For 16 boron interstitials, the table gives the defect formation energy and density of states near the Fermi level. These are calculated values, obtained with r2SCAN in GPAW.

| crystal | crystal structure | defect | defect formation energy (eV) | DOS within 0.4 eV of the Fermi level (states/eV per atom) |
|---|---|---|---|---|
| YB6 | Pm-3m | B interstitial, cell of 29 atoms | 4.4 | 0.091 |
| YB2C2 | P4/mbm | B interstitial, cell of 41 atoms | 2.5 | 0.141 |
| HfC | rock salt | B interstitial, cell of 33 atoms | 3.0 | 0.166 |
| ZrTa2C3 | Immm | B interstitial, cell of 31 atoms | 3.3 | 0.249 |
| HfNbCN | R3m | B interstitial, cell of 29 atoms | 3.8 | 0.304 |
| TiMoN2 | P-3m1 | B interstitial, cell of 37 atoms | 2.3 | 0.306 |
| ZrSi2 | Cmcm | B interstitial, cell of 31 atoms | 2.6 | 0.349 |
| TaNbMo2C2 | P3m1 | B interstitial, cell of 25 atoms | 0.3 | 0.398 |
| Zr3N2 | R-3c | B interstitial, cell of 31 atoms | −0.6 | 0.406 |
| VMo3N4 | P-3m1 | B interstitial, cell of 33 atoms | 4.3 | 0.440 |
| W | bcc | B interstitial, cell of 33 atoms | 2.3 | 0.443 |
| HfTiMo2N2 | Pm | B interstitial, cell of 25 atoms | 0.6 | 0.445 |
| NbVC | P3m1 | B interstitial, cell of 28 atoms | −0.7 | 0.459 |
| Zr4HfTiSi4 | P4/m | B interstitial, cell of 31 atoms | −0.8 | 0.630 |
| HfZn2 | cubic Laves | B interstitial, cell of 25 atoms | 1.4 | 0.697 |
| Ba3N | P6_3/mcm | B interstitial, cell of 25 atoms | 0.3 | 0.826 |

In general, crystals with a higher defect formation energy have a lower density of states near the Fermi level, although the relation is only approximate. Compare the B interstitial in VMo3N4 and the B interstitial in YB2C2. The defect formation energy is higher for the B interstitial in VMo3N4 (4.3 eV against 2.5 eV), but the density of states near the Fermi level of the B interstitial in VMo3N4 is higher (0.440 states/eV per atom against 0.141 states/eV per atom), contrary to the trend. All defects here are neutral. Their energies refer to atoms exchanged with the pure elements.